# Debye temperature, longitudinal speed of sound, Young's modulus and density in crystals that contain cobalt

The table lists the Debye temperature, longitudinal speed of sound, Young's modulus and density of 8 crystals that contain cobalt, all calculated with SevenNet-l3i5 in SevenNet.

```
crystal        structure  elastic Debye temperature (K)  longitudinal speed of sound (km/s)  Young's modulus (GPa)  density (g/cm³)
Co5Rh               C2/m                          433.3                               5.740                    218             9.63
FeCo2Pt             P2/m                          363.3                               5.145                    208            12.13
CoNiPt2            I-4m2                          307.5                               4.634                    203            15.64
MnFe2Co5Pd4         Pmm2                          357.9                               5.199                    162             9.54
Ti2CoCu2Pt2Ru       Pmmm                          299.1                               4.788                    146            11.62
Co3NiO6               R3                          462.1                               6.070                    136             6.03
CoPdSi2           Pmc2_1                          348.4                               5.588                    115             6.83
BaCoCuAs2          I-4m2                          201.2                               3.525                     49             6.60
```

CoNiPt2 has the highest density in the table, 15.64 g/cm³, and Co3NiO6 has the lowest density, 6.03 g/cm³. On the whole, the crystals with the higher density also have the higher Young's modulus. Compare CoNiPt2 and Co5Rh. The density of CoNiPt2 is higher, 15.64 g/cm³ against 9.63 g/cm³, but its Young's modulus is lower: 203 GPa against 218 GPa. These calculations do not show which of the crystals can actually be made, and some are known only on paper.